**Volume per atom, density and Young's modulus of crystals that contain carbon**

The table lists volume per atom, density and Young's modulus for 9 crystals that contain carbon. All values were calculated with PET-MAD-S 1.6 in UPET 0.3.1.

```
crystal            volume per atom (Å³)  density (g/cm³)  Young's modulus (GPa)
CO2 (P4_12_12)                     7.46             3.27                    326
NbSi4C5 (R3m)                     11.10             3.97                    324
SiSn3C (R3m)                      23.26             5.66                     35
VWSi2C4 (P3m1)                    11.17             6.30                    266
Zn2C (Pnnm)                       12.36             6.39                    177
SrTaNb2C6 (Cm)                    12.55             6.97                    116
Ta2V3CN4 (I4/mmm)                  9.61            10.07                    365
TaNb2CN2 (P3m1)                   11.11            10.13                    449
WCS (C2/m)                        11.74            10.74                    304
```

The Young's modulus ranges from 35 GPa for SiSn3C to 449 GPa for TaNb2CN2. A higher Young's modulus mostly goes with a smaller volume per atom here. Compare TaNb2CN2 (Young's modulus 449 GPa, volume per atom 11.11 Å³) with CO2 (Young's modulus 326 GPa, volume per atom 7.46 Å³). TaNb2CN2 has the higher Young's modulus, yet the larger volume per atom. It is not shown by calculations of this kind that all these crystals can be made. Some have only been described on paper.